A table of crystals with the Heusler structure that contain iridium with their density of states near the Fermi level and lattice parameter a

In this exercise we examine 9 crystals with the Heusler structure that contain iridium. The table reports their density of states near the Fermi level and lattice parameter a, each calculated with LDA as implemented in SIESTA.

```
crystal,DOS within 0.2 eV of the Fermi level (states/eV per atom),a (Å)
Al2CoIr,0.42,5.79
GaCu2Ir,0.43,5.84
LiGa2Ir,0.39,5.99
LiIr2Sn,0.27,6.13
FeIr2Sn,1.49,6.18
ZrZnIr2,0.12,6.22
Sc2ZnIr,0.53,6.37
LiSc2Ir,0.60,6.38
LiIn2Ir,0.36,6.41
```

No consistent connection between the lattice parameter a and the density of states near the Fermi level can be discerned in these data. The highest density of states near the Fermi level in the table belongs to FeIr2Sn (1.49 states/eV per atom), the lowest to ZrZnIr2 (0.12 states/eV per atom).